Table of volume per atom and density for crystals of space group Pm-3m

7 crystals of space group Pm-3m listed. Their volume per atom and density were calculated with PBEsol, run in VASP. The mean atomic mass column comes from the formula, not from the calculations.

```
crystal	mean atomic mass (u)	volume per atom (Å³)	density (g/cm³)
B	10.8	6.6	2.7
O	16.0	7.5	3.5
Mg3SiC	22.6	16.2	2.3
Ag	107.9	19.3	9.3
Gd	157.2	32.3	8.1
Hg	200.6	25.5	13.0
Pb	207.2	32.2	10.7
```

Where the volume per atom is larger, the mean atomic mass is mostly higher as well. One case that does not fit: Gd against Hg. The volume per atom of Gd is larger (32.3 Å³ against 25.5 Å³). Its mean atomic mass is lower (157.2 u against 200.6 u). The volume per atom of Gd is the largest here, 32.3 Å³. That of B is the smallest, 6.6 Å³.